Calculations with PBE in SIESTA 5.4.2 yield the transverse speed of sound, volume per atom and formation energy for 7 crystals of space group C2/m. These values make up the table.

```
crystal      transverse speed of sound (km/s)  volume per atom (Å³)  formation energy (eV/atom)
Sr2HfSnO6                               3.337                 14.00                      -2.860
Li3Cu2Cl5                               1.644                 19.97                      -1.381
Li2Cu2AgCl5                             1.404                 21.65                      -1.090
InCdS2Br                                1.871                 25.11                      -0.809
Na4PtRuSb4                              1.559                 25.98                      -0.231
Na6ZnCd2                                1.527                 28.79                       0.006
Ni2Cu3                                  2.617                 11.41                       0.037
```

The volume per atom and the transverse speed of sound broadly run in opposite directions. Na4PtRuSb4 and Li2Cu2AgCl5 form an exception. The volume per atom of Na4PtRuSb4 (25.98 Å³) is larger than that of Li2Cu2AgCl5 (21.65 Å³). Even so, the transverse speed of sound of Na4PtRuSb4 (1.559 km/s) is higher than that of Li2Cu2AgCl5 (1.404 km/s). The transverse speed of sound ranges from 1.404 km/s for Li2Cu2AgCl5 to 3.337 km/s for Sr2HfSnO6.